Density of states near the Fermi level and net spin moment per atom for crystals of space group Pm

Here we look at 6 crystals of space group Pm. Their density of states near the Fermi level and net spin moment per atom were calculated with TPSS, using VASP, and are collected in the table. These calculations start from structures that had already been relaxed with PBEsol. The mean atomic mass in the table is simply derived from the formula of each crystal.

| crystal | mean atomic mass (u) | DOS within 0.2 eV of the Fermi level (states/eV per atom) | net moment per atom (μB) |
|---|---|---|---|
| MnAl5Co2PtIr | 69.5 | 0.4 | 0.0 |
| MnAl5Co2NiPt | 56.1 | 0.5 | 0.1 |
| MnAl5Co2AuPt | 70.0 | 0.4 | 0.1 |
| MnAl5Co2CuPt | 56.6 | 0.5 | 0.2 |
| Co6NiRu | 64.2 | 1.2 | 1.3 |
| Co6NiRh | 64.4 | 1.1 | 1.4 |

If we order the crystals by density of states near the Fermi level, the net spin moment per atom mostly increases along the list as well. Check Co6NiRu and Co6NiRh for yourself. Co6NiRu has the higher density of states near the Fermi level (1.2 states/eV per atom, against 1.1 states/eV per atom for Co6NiRh), yet its net spin moment per atom (1.3 μB) is smaller than that of Co6NiRh (1.4 μB).